### Crystals of space group P4/mmm that contain iron and their mean nearest-neighbour distance and density

Below are 15 crystals of space group P4/mmm that contain iron. Their mean nearest-neighbour distance and density were calculated with MACE-MPA-0. The program was MACE 0.3.16. Unlike the other values, the mean atomic mass is fixed by the formula.

| crystal | mean nearest-neighbour distance (Å) | density (g/cm³) | mean atomic mass (u) |
|---|---|---|---|
| MnFe2CoNi8 | 2.50 | 8.56 | 57.93 |
| Fe6CoNi | 2.48 | 7.99 | 56.59 |
| Fe5Co2Pt3 | 2.56 | 12.39 | 98.23 |
| Al3FeCo4 | 2.46 | 6.63 | 46.57 |
| CrGa2Fe | 2.57 | 7.62 | 61.82 |
| TaFePb2O6 | 2.14 | 9.34 | 74.72 |
| AlGaFe2Co4 | 2.48 | 7.84 | 55.52 |
| FeNi4Ir2Ge | 2.54 | 12.55 | 93.46 |
| Fe3Pt | 2.53 | 11.52 | 90.65 |
| Fe2Ni2N | 2.02 | 7.71 | 48.62 |
| Fe4Co3Pd | 2.48 | 8.55 | 63.32 |
| Fe2CoPd | 2.52 | 8.91 | 69.26 |
| Al2Fe6C | 2.16 | 6.73 | 44.56 |
| Cr2FeRuN | 2.03 | 8.62 | 54.98 |
| FeNi2Pt | 2.60 | 12.20 | 92.08 |

Crystals with a higher density mostly have a higher mean atomic mass as well. Compare Cr2FeRuN with CrGa2Fe. Cr2FeRuN has a density of 8.62 g/cm³, CrGa2Fe one of 7.62 g/cm³. Still, Cr2FeRuN has a lower mean atomic mass, with 54.98 u against 61.82 u. The atoms of CrGa2Fe are heavier than those of Cr2FeRuN. Yet CrGa2Fe has the lower density. The reason is the volume per atom: 13.48 Å³ for CrGa2Fe, 10.59 Å³ for Cr2FeRuN. The extra volume more than makes up for the heavier atoms. No crystal in the table has a density above that of FeNi4Ir2Ge, which is 12.55 g/cm³. No crystal has one below that of Al3FeCo4, which is 6.63 g/cm³.